**Crystals of space group I4_1/amd that contain oxygen, with band gaps**

Listed: band gaps of 8 crystals of space group I4_1/amd that contain oxygen, computed with vdW-DF-cx in SIESTA 5.4.2. Mean atomic masses are taken from the formulas, not from the calculations.

```
crystal  mean atomic mass (u)  band gap (eV)
SiO2                     20.0            5.7
HfSiO4                   45.1            5.3
HfO2                     70.2            4.4
ZrO2                     41.1            3.8
TiO2                     26.6            2.0
SnO2                     50.2            1.1
Cu2SiO4                  31.3            0.0
Cu2GeO4                  37.7            0.0
```

Going down a group in the series TiO2 2.0 eV, ZrO2 3.8 eV, HfO2 4.4 eV, the band gap goes up at every step. Knowing the mean atomic mass of a crystal here says little about its band gap.